Here are 14 films with (10-10) faces with their ionisation energy and electron affinity. Every value comes from an HSE06@PBE calculation in GPAW. The atoms sit where a prior PBEsol relaxation put them.

```
crystal         crystal structure    film  ionisation energy (eV)  electron affinity (eV)
Ca2HN(10-10)                P-3m1  15.0 Å                    2.68                    1.30
LuF3(10-10)                 P-3m1   6.6 Å                   11.40                    1.57
CaLiP(10-10)                P-62m  18.0 Å                    3.30                    1.68
Li3N(10-10)                P6/mmm   9.4 Å                    3.66                    1.80
NaLi2H3(10-10)              P-3m1   5.3 Å                    5.40                    1.84
BaCl2(10-10)                P-62m   6.9 Å                    8.54                    1.87
BN(10-10)                wurtzite  11.0 Å                    7.29                    1.99
ZnS(10-10)               wurtzite  13.1 Å                    6.78                    3.29
MgSe(10-10)              wurtzite  18.3 Å                    6.86                    3.33
GaAs(10-10)              wurtzite   6.9 Å                    5.32                    3.61
CdTe(10-10)                P3_121  13.1 Å                    4.88                    3.66
InP(10-10)               wurtzite  14.4 Å                    5.52                    3.92
GaInS3(10-10)                 R32   5.5 Å                    7.12                    4.09
CdSe(10-10)              wurtzite  14.9 Å                    6.21                    4.40
```

The electron affinity spans from Ca2HN(10-10), at 1.30 eV, to CdSe(10-10), at 4.40 eV. In this table, electron affinity and ionisation energy show no clear relation. Averaged over the 3 crystals that contain nitrogen, the electron affinity is 1.70 eV, against 3.02 eV for the rest.